### Band gap and density across crystals that contain carbon

Table of band gap and density for 14 crystals that contain carbon. The calculations were done in the unnamed plane-wave code with rVV10.

```
crystal	band gap (eV)	density (g/cm³)
GePbC2 (P-6m2)	0.00	6.640
SnPbTeC (R3m)	0.00	6.284
Nb3GeSnC3 (P3m1)	0.00	5.917
NbSi3Ge2C2 (P3m1)	0.00	4.595
AgCNO (Cmcm)	1.88	4.066
Ti2Si4C5 (R-3m)	0.00	3.672
Se2C (Cmce)	1.66	3.387
H2SeC4N (P2_1/c)	2.60	2.421
H6C12S4N2Cl2O (P-1)	0.00	1.903
CO2 (P4_2/mnm)	6.22	1.745
H5C5SN3 (P-1)	1.81	1.576
H3C4S (P2_1/c)	2.38	1.511
H6C8O (P2_1)	2.68	1.382
H16C11O2 (P-1)	2.69	1.302
```

The density runs from 1.302 g/cm³ for H16C11O2 up to 6.640 g/cm³ for GePbC2. Density and band gap tend to move in opposite directions here: where the density is higher, the band gap is mostly smaller.

AgCNO and H6C12S4N2Cl2O don't fit this. The density of AgCNO is higher (4.066 g/cm³ vs. 1.903 g/cm³), but its band gap of 1.88 eV is larger than the 0.00 eV of H6C12S4N2Cl2O. The 3 crystals that contain germanium have a mean density of 5.717 g/cm³. For the others the mean is 2.659 g/cm³.